Point defects in crystals that contain selenium: change in volume per atom, distance to the site's neighbours and maximum gap near the Fermi level

Calculated values of change in volume per atom, distance to the site's neighbours and maximum gap near the Fermi level follow for 9 point defects in crystals that contain selenium. Method: r2SCAN. Program: unnamed code.

```
crystal     crystal structure                      defect  change in volume (%)  mean distance to neighbours (Å)  max. gap near the Fermi level (eV)
GaCuSe2                 I-42d   C-doped, cell of 40 atoms                -2.830                            1.936                                 0.7
Cu2ZnSnSe4                I-4  Ir-doped, cell of 32 atoms                -2.085                            2.398                                 0.2
SrYCuSe3                 Cmcm                    16.7% Pd                 0.186                            2.593                                 1.3
GaCdSbSe                  R3m                    14.3% Ag                -0.919                            2.670                                 0.6
MgZnSe2                  P3m1  Cl-doped, cell of 36 atoms                 1.549                            2.697                                 2.1
BeCd5Se3S3               P3m1  Cl-doped, cell of 48 atoms                 1.210                            2.751                                 0.9
LuTlSe2                  R-3m                       25% P                -4.994                            2.788                                 0.5
CdSe              zinc blende  Sb-doped, cell of 32 atoms                 2.379                            2.808                                 1.0
Sn3Pb3SeS5                 Cm                    11.1% Li                -5.245                            2.906                                 0.3
```

The trend is positive. Crystals whose maximum gap near the Fermi level is larger usually show a larger change in volume per atom. LuTlSe2 with 25% P and Ir-doped Cu2ZnSnSe4 go against this. LuTlSe2 with 25% P has the larger maximum gap near the Fermi level (0.5 eV against 0.2 eV), yet its change in volume per atom is smaller: -4.994 % against -2.085 %.